Listed here are 8 crystals of space group Amm2 that contain oxygen together with their lattice parameter b and lattice parameter c, each value having been calculated at the MS2 level in VASP.

```
crystal    b (Å)   c (Å)
TiSnO3     5.584  5.7170
PbTiO3     5.551  5.6047
Sr2TiPbO6  5.854  5.8815
CaTiO3     5.455  5.4963
BaTiO3     5.664  5.6655
KNbO3      5.740  5.7575
ScNbPb2O6  5.834  5.9439
TiGeO3     5.497  5.7419
```

As a rule, those crystals whose lattice parameter c is larger also have a lattice parameter b that is larger. Not every pair follows the trend. TiGeO3, whose lattice parameter c is larger than that of BaTiO3 (5.7419 Å versus 5.6655 Å), has a lattice parameter b of 5.497 Å, which is smaller than the 5.664 Å found for BaTiO3. The 3 crystals that contain lead have a mean lattice parameter b of 5.746 Å, compared with 5.588 Å for the others. Among the crystals in the table, Sr2TiPbO6 has the largest lattice parameter b, at 5.854 Å, while CaTiO3 has the smallest, at 5.455 Å.